We look at the mean nearest-neighbour distance and formation energy of 9 crystals that contain tin. The numbers are calculated, not measured. The method is PBEsol, and the program is GPAW. Note the difference in origin: the mean atomic mass is set by the formula, while the other values are calculated.

| crystal | structure | mean nearest-neighbour distance (Å) | mean atomic mass (u) | formation energy (eV/atom) |
|---|---|---|---|---|
| PdSnH6 | R-3 | 1.7062 | 29 | 0.1537 |
| SrCaSn2O6 | P4/mmm | 2.1793 | 46 | -2.2315 |
| Al2SnPbO6 | R3 | 1.9732 | 48 | -2.1381 |
| SiSn | zinc blende | 2.5951 | 73 | 0.1379 |
| Sn5TeSe4 | C2/m | 2.9623 | 104 | -0.4032 |
| Pd3Sn | Cu3Au type | 2.8109 | 109 | -0.5419 |
| ScTaSn2 | Pmn2_1 | 2.8010 | 116 | -0.1592 |
| AlAu2Sn | P-6m2 | 2.7187 | 135 | -0.2605 |
| AgAu2Sn | R3m | 2.8622 | 155 | -0.0612 |

Of all crystals in the table, Sn5TeSe4 has the largest mean nearest-neighbour distance, at 2.9623 Å. The smallest mean nearest-neighbour distance belongs to PdSnH6, at 1.7062 Å. The mean atomic mass and the mean nearest-neighbour distance tend to go together. A higher mean atomic mass mostly comes with a larger mean nearest-neighbour distance. One exception is AlAu2Sn against Sn5TeSe4. AlAu2Sn has the higher mean atomic mass (135 u against 104 u). Yet its mean nearest-neighbour distance is smaller: 2.7187 Å against 2.9623 Å.